## Calculated volume per atom, density of states near the Fermi level and density for crystals that contain boron

This table collects calculated volume per atom, density of states near the Fermi level and density for 13 crystals that contain boron. The method throughout is r2SCAN, and the program is VASP. The mean atomic mass listed here follows from the formula alone and is not an output of the calculations.

```
crystal    structure  volume per atom (Å³)  mean atomic mass (u)  DOS within 0.2 eV of the Fermi level (states/eV per atom)  density (g/cm³)
Hf3PbB         Pm-3m                19.416                150.70                                                        0.5            12.89
Sc2Ge2B       I4/mmm                19.286                 49.20                                                        0.5             4.24
AlB3Sb2P2       Amm2                16.907                 45.61                                                        0.2             4.48
YRh3B          Pm-3m                14.592                 81.69                                                        0.7             9.30
ZrHfB2        P4/mmm                14.409                 72.83                                                        0.5             8.39
MgB         P6_3/mmc                13.169                 17.56                                                        0.2             2.21
NbVB            P3m1                13.074                 51.55                                                        0.7             6.55
B2AsN           C2/m                10.902                 27.64                                                        0.1             4.21
BP         rock salt                10.055                 20.89                                                        0.4             3.45
LuB2C2        P4/mbm                 9.723                 44.12                                                        0.2             7.54
MgAlB4          Immm                 8.853                 15.75                                                        0.1             2.95
B5As2N3         Imm2                 8.710                 24.59                                                        0.0             4.69
CrB4            Pnnm                 7.315                 19.05                                                        0.1             4.32
```

As a rule, crystals with a higher mean atomic mass also have a larger volume per atom, though the tendency is not strict. One exception is LuB2C2. Its mean atomic mass is higher than that of MgB (44.12 u against 17.56 u), yet its volume per atom is smaller (9.723 Å³ against 13.169 Å³). YRh3B and Sc2Ge2B likewise go against the tendency. Of the two, YRh3B has the higher mean atomic mass (81.69 u, compared with 49.20 u for Sc2Ge2B), and still its volume per atom of 14.592 Å³ is smaller than the 19.286 Å³ of Sc2Ge2B. The largest volume per atom in the table belongs to Hf3PbB (19.416 Å³). The smallest volume per atom belongs to CrB4 (7.315 Å³).